Computed formation energy and maximum zone-centre phonon frequency without LO shift for crystals that contain indium

The values in this table come from SevenNet-l3i5 calculations in SevenNet and cover the formation energy and maximum zone-centre phonon frequency without LO shift of 8 crystals that contain indium.

```
crystal        structure  formation energy (eV/atom)  max. phonon at Γ, no LO shift (cm⁻¹)
InCu7Ag2Sn2         P3m1                      0.0483                                 175.8
InAs         zinc blende                     -0.2313                                 196.8
In8CdNi             C222                     -0.0558                                 153.9
Ga2In2Te3Se         Fmm2                     -0.3531                                 227.3
ZnIn2S4              I-4                     -0.6381                                 308.6
InNiAu              P3m1                     -0.0712                                 235.8
In3Ag5O4              Pm                     -0.3290                                 430.2
In4Ag             I4/mmm                     -0.0056                                  95.5
```

The highest formation energy belongs to InCu7Ag2Sn2 (0.0483 eV/atom), the lowest to ZnIn2S4 (-0.6381 eV/atom). Crystals with a higher formation energy mostly have a lower maximum zone-centre phonon frequency without LO shift. Counter to this tendency, the maximum zone-centre phonon frequency without LO shift of InCu7Ag2Sn2 (175.8 cm⁻¹) is higher than that of In8CdNi (153.9 cm⁻¹), even though the formation energy of InCu7Ag2Sn2 is higher (0.0483 eV/atom vs -0.0558 eV/atom).